### A comparison of minimum direct gaps across crystals that contain antimony

The table below lists the minimum direct gaps of 14 crystals that contain antimony, as calculated with HSE06@PBE in GPAW 26.7.0. The structures used here are those obtained from a previous relaxation with r2SCAN. Unlike the other quantities, the mean atomic mass is not calculated but derived from the chemical formula.

| crystal | structure | minimum direct gap (eV) | mean atomic mass (u) |
|---|---|---|---|
| AlGaSbAs | P3m1 | 0.87 | 73.35 |
| Al3In3Sb5As | Pmm2 | 0.93 | 92.43 |
| Al2SbAs | P3m1 | 1.07 | 62.66 |
| Y3Au3Sb4 | I-43d | 1.12 | 134.47 |
| LiSbS3 | R3c | 1.16 | 44.98 |
| GaBSbAs | R3m | 1.48 | 69.30 |
| AlSb | wurtzite | 1.59 | 74.37 |
| AlSb | zinc blende | 2.14 | 74.37 |
| Mg2BiSb3O12 | Cmm2 | 2.27 | 45.27 |
| Mg2Sb3AsO12 | Cmm2 | 2.98 | 37.82 |
| Na3SbO4 | P-43n | 4.11 | 31.84 |
| RbK2SbCl6 | Fm-3m | 4.17 | 49.81 |
| Li2NbSbO6 | P4/m | 4.33 | 32.45 |
| BSbO4 | I-4 | 4.89 | 32.76 |

At the extremes of the table are BSbO4, whose minimum direct gap of 4.89 eV is the largest minimum direct gap listed, and AlGaSbAs, whose minimum direct gap of 0.87 eV is the smallest minimum direct gap. A higher mean atomic mass is, for the most part, accompanied by a smaller minimum direct gap. One departure concerns AlSb (wurtzite) and Al2SbAs. With a mean atomic mass of 74.37 u, AlSb (wurtzite) exceeds Al2SbAs (62.66 u), while its minimum direct gap, at 1.59 eV, is larger than that of Al2SbAs, at 1.07 eV. Another such case is that of Y3Au3Sb4 and AlGaSbAs. The mean atomic mass of Y3Au3Sb4, 134.47 u, is higher than that of AlGaSbAs, 73.35 u, whereas the minimum direct gap of Y3Au3Sb4 (1.12 eV) is larger than that of AlGaSbAs (0.87 eV). The mean minimum direct gap is 3.72 eV among the 5 crystals that contain oxygen and 1.61 eV among those that do not.